Calculated values of the band gap, mean nearest-neighbour distance and density are given below for 12 crystals that contain magnesium. They were obtained with PBEsol, using VASP 6.6.1. It should be borne in mind that the mean atomic mass is determined by the chemical formula alone and was not calculated.

```
crystal,band gap (eV),mean nearest-neighbour distance (Å),density (g/cm³),mean atomic mass (u)
MgAg2SnTe4 (I-42m),0.00,2.751,5.5,108.64
Mg2Zn4Ga3InO12 (Pm),0.86,1.956,5.4,37.55
Mg2ZnHgSe2S2 (Amm2),1.19,2.440,4.6,67.08
RbLaMg2O4 (P4/mmm),0.89,2.212,4.6,42.12
Li2Mg3Au (P-3m1),0.00,2.772,4.4,47.29
MgTiN2 (R-3m),0.27,2.102,4.3,25.05
Mg2MoC2F (P-6m2),0.00,2.022,4.3,31.26
MgTiIn2S6 (R3),0.94,2.455,4.0,49.42
Ca2MgNi3H9 (P-3m1),0.00,1.843,4.0,19.31
CaMgSnPBr3 (Pmmm),0.00,2.831,4.0,64.83
BaMgSi (P4/nmm),0.00,3.002,3.9,63.24
Na2MgCl4 (Pbam),4.93,2.572,2.3,30.30
```

The mean nearest-neighbour distance and the mean atomic mass are broadly related in the same sense, a larger mean nearest-neighbour distance usually going with a higher mean atomic mass. An exception is provided by Li2Mg3Au and Mg2ZnHgSe2S2. The mean nearest-neighbour distance is larger for Li2Mg3Au, at 2.772 Å compared with 2.440 Å, yet the mean atomic mass of Li2Mg3Au is lower, at 47.29 u compared with 67.08 u. Although MgAg2SnTe4 and Li2Mg3Au hardly differ in the mean nearest-neighbour distance, at 2.751 Å and 2.772 Å, a clear difference is seen in the mean atomic mass, at 108.64 u and 47.29 u. The largest mean nearest-neighbour distance in the table is found for BaMgSi (3.002 Å), and the smallest mean nearest-neighbour distance for Ca2MgNi3H9 (1.843 Å).